Crystals that contain silicon: volume per atom, maximum zone-centre phonon frequency without LO shift and minimum optical phonon frequency

The table below lists the volume per atom, maximum zone-centre phonon frequency without LO shift and minimum optical phonon frequency of 9 crystals that contain silicon, as calculated with optB88-vdW in CP2K.

```
crystal  structure  volume per atom (Å³)  max. phonon at Γ, no LO shift (cm⁻¹)  min. optical phonon at Γ (cm⁻¹)
HgSiBiN       P3m1                 24.06                                779.36                            33.27
CdSiAs2      I-42d                 25.10                                364.22                            40.22
Si5Ge         P3m1                 20.94                                492.05                            87.37
Si11Ge        Pmm2                 20.65                                501.97                            94.56
W2MoSi6       C222                 13.78                                402.59                           144.94
HfSiC2        P3m1                 13.11                                764.43                           172.44
SiGeO4        Cmmm                  8.88                                854.49                           190.52
RuSi2     fluorite                 15.54                                241.20                           226.08
MoSi2       I4/mmm                 13.79                                414.14                           250.64
```

In general, the minimum optical phonon frequency decreases as the volume per atom increases, although the correspondence is not strict. One departure concerns RuSi2 and W2MoSi6. With a volume per atom of 15.54 Å³, RuSi2 exceeds W2MoSi6 (13.78 Å³), while its minimum optical phonon frequency, at 226.08 cm⁻¹, is higher than that of W2MoSi6, at 144.94 cm⁻¹. The comparison of MoSi2 with HfSiC2 likewise departs from the trend. Here MoSi2 exhibits the larger volume per atom (13.79 Å³ versus 13.11 Å³), yet its minimum optical phonon frequency of 250.64 cm⁻¹ is higher than the 172.44 cm⁻¹ found for HfSiC2.